## Calculated mean nearest-neighbour distance, electron affinity and surface energy of films with (110) faces

The table below lists the mean nearest-neighbour distance, electron affinity and surface energy of 10 films with (110) faces, all calculated with PBEsol in GPAW.

| crystal | crystal structure | film | mean nearest-neighbour distance (Å) | electron affinity (eV) | surface energy (J/m²) |
|---|---|---|---|---|---|
| SrTe(110) | rock salt | 18.7 Å | 3.2555 | 2.79 | 0.641 |
| NaI(110) | rock salt | 9.1 Å | 3.0865 | 2.41 | 0.219 |
| KCl(110) | rock salt | 6.6 Å | 3.0657 | 1.45 | 0.285 |
| CaSe(110) | rock salt | 8.3 Å | 2.8343 | 2.52 | 0.848 |
| MgTe2(110) | Pa-3 | 5.0 Å | 2.7803 | 3.94 | 0.441 |
| AlAs(110) | zinc blende | 4.0 Å | 2.4003 | 3.81 | 0.672 |
| GaCuSe2(110) | I-42d | 9.9 Å | 2.3708 | 4.17 | 0.432 |
| GaCuS2(110) | I-42d | 5.6 Å | 2.2391 | 4.66 | 0.531 |
| SrZn2N2(110) | P2/m | 10.2 Å | 2.0376 | 3.25 | 0.159 |
| HfTiO4(110) | I4_1md | 9.4 Å | 1.8929 | 4.64 | 1.034 |

- On the whole, crystals with a larger mean nearest-neighbour distance have a smaller electron affinity, though the rule is not strict.
- The trend is not without exceptions. The mean nearest-neighbour distance of SrTe(110) is larger than that of KCl(110), 3.2555 Å compared with 3.0657 Å, but the electron affinity of SrTe(110) is larger: 2.79 eV against 1.45 eV.
- The mean nearest-neighbour distance spans the range from 1.8929 Å for HfTiO4(110) to 3.2555 Å for SrTe(110).